A table of crystals of space group I4/mmm with their density, volume per atom, bulk modulus and formation energy

For 7 crystals of space group I4/mmm, the density, volume per atom, bulk modulus and formation energy given below were calculated with PBEsol using the unnamed plane-wave code.

| crystal | density (g/cm³) | volume per atom (Å³) | bulk modulus (GPa) | formation energy (eV/atom) |
|---|---|---|---|---|
| Ta3NbC4 | 12.95 | 11.0 | 340 | -0.673 |
| Ta2Nb3CN4 | 11.07 | 10.6 | 331 | -1.032 |
| ThRu2Sn2 | 10.57 | 21.1 | 141 | -0.299 |
| Ni3Pt5Si8Ge8 | 8.50 | 15.9 | 141 | -0.386 |
| Sc2Ga4FeGe2 | 6.30 | 16.7 | 99 | -0.523 |
| Al3Ag | 4.77 | 16.4 | 92 | 0.009 |
| TiAl4Cu | 3.33 | 18.2 | 83 | -0.009 |

The formation energy and the volume per atom tend to rise together: a higher formation energy usually means a larger volume per atom. Al3Ag and ThRu2Sn2 go against this tendency: Al3Ag has the higher formation energy (0.009 eV/atom against -0.299 eV/atom), yet its volume per atom, 16.4 Å³, is smaller than that of ThRu2Sn2, 21.1 Å³. Of all entries, ThRu2Sn2 has the largest volume per atom (21.1 Å³) and Ta2Nb3CN4 has the smallest (10.6 Å³).